**Calculated basal-plane thermal expansion coefficient at 300 K and Debye temperature for crystals that contain aluminium**

All values of basal-plane thermal expansion coefficient at 300 K and Debye temperature in this table come from PBEsol calculations performed with VASP on 7 crystals that contain aluminium.

| crystal | structure | basal-plane thermal expansion coefficient at 300 K (×10⁻⁶/K) | elastic Debye temperature (K) |
|---|---|---|---|
| AlGa2SbP2 | P3m1 | 4.3 | 352.30 |
| Al2InP2N | P3m1 | 4.4 | 441.48 |
| NbAlRu2 | P4/mmm | 6.4 | 496.80 |
| AlB2As3 | I-4m2 | 4.1 | 523.51 |
| Al2BP3 | P3m1 | 5.0 | 598.39 |
| InAlN2 | R-3m | 9.6 | 674.45 |
| ScAlN2 | P4/mmm | 10.5 | 996.51 |

The smallest basal-plane thermal expansion coefficient at 300 K is found for AlB2As3 (4.1 ×10⁻⁶/K), the largest basal-plane thermal expansion coefficient at 300 K for ScAlN2 (10.5 ×10⁻⁶/K). Crystals with a larger basal-plane thermal expansion coefficient at 300 K tend to have a higher Debye temperature as well. An exception is Al2InP2N: its basal-plane thermal expansion coefficient at 300 K (4.4 ×10⁻⁶/K) is larger than that of AlB2As3 (4.1 ×10⁻⁶/K), yet its Debye temperature, 441.48 K, is lower than that of AlB2As3 (523.51 K). A mean basal-plane thermal expansion coefficient at 300 K of 8.2 ×10⁻⁶/K is found for the 3 entries that contain nitrogen, while the remaining entries give 5.0 ×10⁻⁶/K.